**Values of elastic constant C13, formation energy, Young's modulus and elastic constant C12 for a set of crystals of space group R-3m**

The table lists elastic constant C13, formation energy, Young's modulus and elastic constant C12 for 8 crystals of space group R-3m. I calculated every value with PBE, running VASP 6.6.1.

| crystal | C13 (GPa) | formation energy (eV/atom) | Young's modulus (GPa) | C12 (GPa) |
|---|---|---|---|---|
| TaMoSi2 | 154.91 | 0.111 | 112.43 | 121.80 |
| Sc3In2N5 | 89.37 | −0.992 | 272.69 | 103.54 |
| LiPO2 | 47.80 | −1.090 | 139.26 | 86.36 |
| NaBiF4 | 23.12 | −2.529 | 58.76 | 44.61 |
| SrMgS2 | 36.16 | −1.718 | 83.57 | 40.80 |
| SiGe | 28.78 | 0.018 | 133.33 | 37.36 |
| Ti3PtS8 | 19.92 | −0.978 | 63.99 | 26.17 |
| PtSn3S8 | 19.38 | −0.380 | 65.14 | 20.73 |

As far as this table goes, knowing the Young's modulus tells you little about the formation energy.